**Comparing films that contain palladium by density of states near the Fermi level and work function**

The table brings together 11 films that contain palladium and their density of states near the Fermi level and work function, every figure the result of a calculation with LDA, run in VASP. The crystal structures had already been relaxed with PBEsol before these calculations were made.

```
crystal          crystal structure                     film  DOS within 0.2 eV of the Fermi level (states/eV per atom)  work function (eV)
CuPd3(100)                  I4/mmm                    7.6 Å                                                        1.4                5.39
PdSe2(100)                    Pa-3                   12.4 Å                                                        0.5                5.13
CoPdO2(11-20)                 R-3m                    4.2 Å                                                        0.9                5.10
NiPdSi2(010)                P2_1/m                   10.2 Å                                                        0.4                5.02
PdPtSiGe(100)               Pmn2_1                    3.6 Å                                                        0.6                5.00
NiPd2RuGe2(100)             P4/nmm                    7.3 Å                                                        0.7                4.96
Pd3PtTe4(10-10)                  –   7 Å, Te at the surface                                                        0.5                4.89
Pd2SiGe(100)                Pmn2_1                    7.0 Å                                                        0.4                4.84
PdPt2Sn6(10-10)              P-3m1                   11.8 Å                                                        0.5                4.62
ThPd2Si2(100)                    –  10 Å, Pd at the surface                                                        0.7                4.37
HfAlPd(110)           half-Heusler                    4.3 Å                                                        1.2                4.20
```

Knowing the work function of a crystal in this table tells one little about its density of states near the Fermi level. The work function of PdSe2(100) (5.13 eV) is close to that of CoPdO2(11-20) (5.10 eV), but the density of states near the Fermi level is not: 0.5 states/eV per atom for PdSe2(100), 0.9 states/eV per atom for CoPdO2(11-20). If the table is split in two, the 4 crystals that contain silicon average 0.5 states/eV per atom in density of states near the Fermi level, while the remaining ones average 0.8 states/eV per atom.